## Results for crystals of space group I4/mmm that contain fluorine, band gap, lattice parameter a and density

With vdW-DF-cx in SIESTA 5.4.2, the band gap, lattice parameter a and density were calculated for 6 crystals of space group I4/mmm that contain fluorine. The results are listed in the table. The mean atomic mass was not calculated here. It is given by the chemical formula alone.

```
crystal  band gap (eV)  a (Å)  mean atomic mass (u)  density (g/cm³)
NaLi4F5          7.706   3.03                 14.57              2.5
K2MgF4           6.623   4.03                 25.50              2.8
K2NiF4           0.490   4.04                 30.41              3.3
Li4AgF5          0.641   3.17                 23.06              3.6
K2PdF4           0.000   4.30                 37.23              3.6
PbF4             1.427   4.39                 56.64              6.1
```

The order by mean atomic mass and the order by lattice parameter a are identical, without exception.